## Outward shift of the neighbours, defect formation energy and maximum shift of a host atom of point defects in crystals that contain sulfur

This file covers 13 point defects in crystals that contain sulfur. Their outward shift of the neighbours, defect formation energy and maximum shift of a host atom are results of calculations with SevenNet-0+D3(BJ) in SevenNet, not measured values.

```
crystal      crystal structure                                                                       defect  mean outward shift of neighbours (Å)  defect formation energy (eV)  max. shift of a host atom (Å)
WMoS4                      R3m                                                 Mo vacancy, cell of 23 atoms                                 -0.05                          5.87                          0.108
Zr2Hf3Se7S3               P3m1                                   Zr vacancy (site 1 of 2), cell of 59 atoms                                 -0.06                          5.42                          1.016
GeS2                      Ibam  S-on-Ge antisite, −2.4% biaxial strain in the (001) plane, cell of 36 atoms                                 -0.11                          3.13                          0.135
Zr3HfSe6S2                  Pm                                   Se vacancy (site 1 of 6), cell of 23 atoms                                  0.09                          2.86                          0.165
ZrS2                 CdI2 type                                                  S vacancy, cell of 26 atoms                                  0.25                          2.56                          0.256
Ga3InSe3S                 P3m1                                   Se vacancy (site 1 of 3), cell of 31 atoms                                 -0.12                          2.38                          0.122
Zn4CdS5                    R3m                                    S vacancy (site 1 of 5), cell of 29 atoms                                 -0.32                          2.36                          0.522
Ga4SeS3                   Imm2                                                 Se vacancy, cell of 31 atoms                                 -0.19                          2.15                          0.237
Ga2In2SeS3                P3m1                            Se-on-Ga antisite (site 2 of 2), cell of 32 atoms                                  0.16                          2.00                          0.289
GaInSeS                   P3m1                          In vacancy (next to 1 In and 3 S), cell of 47 atoms                                 -0.77                          1.85                          1.336
Zr2Sn2Se3S5                 Cm                                    S vacancy (site 3 of 3), cell of 23 atoms                                  0.12                          1.61                          0.327
HfTiS4                   P-3m1                                          Ti-on-Hf antisite, cell of 24 atoms                                 -0.07                          0.84                          0.069
W3MoSe5S3                 P3m1                             S-on-Se antisite (site 2 of 5), cell of 36 atoms                                 -0.06                         -0.52                          0.061
```

The maximum shift of a host atom does not follow the outward shift of the neighbours in any evident way within this set. Within the table, the maximum shift of a host atom is largest for the In vacancy in GaInSeS, at 1.336 Å, and smallest for the S-on-Se antisite in W3MoSe5S3, at 0.061 Å.

All defects in this set are neutral. Their energies refer to exchange of atoms with the pure elements.